We calculated the distance to the site's neighbours and change in volume per atom of 7 point defects in crystals that contain germanium with GFN1-xTB, using tblite, and collected the results in the table.

```
crystal    crystal structure                      defect  mean distance to neighbours (Å)  change in volume (%)
Si2Ge3Sn                P3m1                    16.7% Sb                            2.714                  2.60
Si5Ge4Sn                 R3m                      25% Sb                            2.636                  1.70
SiGe4                  I-4m2                    12.5% Al                            2.550                  2.31
Si7Ge5                    Cm  Ga-doped, cell of 24 atoms                            2.504                  1.06
Si5Ge7Sn2                R3m  Al-doped, cell of 42 atoms                            2.500                  0.23
GeC                     P3m1                       5% Sb                            2.234                  1.45
Si3Ge5C4                  Pm                      10% Ga                            2.168                  0.03
```

The largest change in volume per atom in the table belongs to Si2Ge3Sn with 16.7% Sb (2.60 %), the smallest to Si3Ge5C4 with 10% Ga (0.03 %). Crystals with a larger distance to the site's neighbours mostly have a larger change in volume per atom as well. One pair that goes against it is Si5Ge4Sn with 25% Sb (distance to the site's neighbours 2.636 Å, change in volume per atom 1.70 %) and SiGe4 with 12.5% Al (distance to the site's neighbours 2.550 Å, change in volume per atom 2.31 %). Si5Ge4Sn with 25% Sb has the larger distance to the site's neighbours, yet its change in volume per atom is smaller.